### Calculated Young's modulus, elastic constant C33 and minimum optical phonon frequency of crystals of space group P4/mmm

We calculated the Young's modulus, elastic constant C33 and minimum optical phonon frequency of 15 crystals of space group P4/mmm with PET-OMat-S, using UPET, and the results are collected in the following table.

| crystal | Young's modulus (GPa) | C33 (GPa) | min. optical phonon at Γ (cm⁻¹) |
|---|---|---|---|
| ScAl2InN4 | 335.5 | 323.0 | -132 |
| W2TeO9 | 317.4 | 554.5 | 35 |
| Co2NiIr | 271.7 | 208.9 | 122 |
| Fe2CoNi5 | 242.5 | 262.8 | 139 |
| Sr2HfCrO6 | 231.9 | 334.1 | -124 |
| TiRh2W | 219.6 | 348.1 | 104 |
| Ti4Co4NiRu | 198.5 | 280.1 | 66 |
| Ti3Nb2MoN6 | 196.5 | 533.4 | -208 |
| HfZn2Al | 147.4 | 160.6 | 118 |
| BaZrFe2O6 | 145.5 | 259.6 | -271 |
| Sr2CrAgO4 | 135.4 | 138.0 | 72 |
| AlFe2Co | 107.9 | 245.2 | 185 |
| Al4NiCu3 | 87.9 | 125.7 | 92 |
| ZnPbS2 | 73.1 | 114.2 | -142 |
| Mg6AuPd | 51.1 | 66.4 | 57 |

The highest minimum optical phonon frequency in the table is that of AlFe2Co, at 185 cm⁻¹, whereas BaZrFe2O6, at -271 cm⁻¹, has the lowest. The elastic constant C33 and the minimum optical phonon frequency appear to be unrelated in this table.

For Fe2CoNi5 and BaZrFe2O6, the elastic constant C33 is almost equal (262.8 GPa and 259.6 GPa), but the minimum optical phonon frequency is 139 cm⁻¹ and -271 cm⁻¹, respectively. Averaged over the 4 crystals that contain cobalt, the minimum optical phonon frequency is 128 cm⁻¹, and over the others -36 cm⁻¹. In the phonon frequencies listed in the table, negative values denote imaginary frequencies. An imaginary frequency indicates that the structure is not stable in this form.